### Computed maximum shift of a host atom and outward shift of the neighbours of selected point defects in crystals that contain lanthanum

This section collects maximum shift of a host atom and outward shift of the neighbours for 14 point defects in crystals that contain lanthanum. All values are my own PET-OMAD-S results from UPET 0.3.1.

\begin{tabular}{lrrrr}
\hline
crystal & crystal structure & defect & max. shift of a host atom (Å) & mean outward shift of neighbours (Å) \\
\hline
LaIrSi3 & I4mm & Si vacancy (5-fold site), cell of 44 atoms & 0.2 & 0.18 \\
LaCu5 & P6/mmm & Cu vacancy (6-fold site), cell of 35 atoms & 0.2 & 0.00 \\
KLaAl8 & C2/m & Al vacancy (site 1 of 4), cell of 29 atoms & 0.8 & -0.61 \\
LaRhSi3 & I4mm & Rh-on-Si antisite (5-fold site), cell of 25 atoms & 0.1 & 0.02 \\
La4InTe3 & I4/mmm & Te vacancy (site 1 of 2), cell of 31 atoms & 0.2 & -0.08 \\
LaAlSi & I4\_1md & Si-on-Al antisite, cell of 30 atoms & 0.1 & -0.03 \\
LaYZn5Pd5 & P3m1 & Zn-on-Pd antisite (next to 3 La, 3 Pd and 6 Zn), cell of 36 atoms & 0.1 & -0.01 \\
LaAg2 & cubic Laves & Ag-on-La antisite, cell of 24 atoms & 0.2 & -0.04 \\
LaIr3B2 & P6/mmm & La vacancy, cell of 35 atoms & 0.2 & -0.03 \\
La2BiO2 & I4/mmm & La vacancy, cell of 24 atoms & 0.4 & 0.17 \\
LaB6 & Pm-3m & B vacancy, cell of 27 atoms & 0.2 & 0.04 \\
LaRu2Si2 & I4/mmm & Ru vacancy, cell of 24 atoms & 0.1 & -0.05 \\
LaYSb2Te2 & P4mm & Sb vacancy, cell of 23 atoms & 0.1 & -0.04 \\
LaInPt4 & I-4m2 & La vacancy, +1\% biaxial strain in the (001) plane, cell of 23 atoms & 0.7 & -0.18 \\
\hline
\end{tabular}

The outward shift of the neighbours ranges from -0.61 Å for the Al vacancy in KLaAl8 to 0.18 Å for the Si vacancy in LaIrSi3. I see no clear relation between outward shift of the neighbours and maximum shift of a host atom in this table.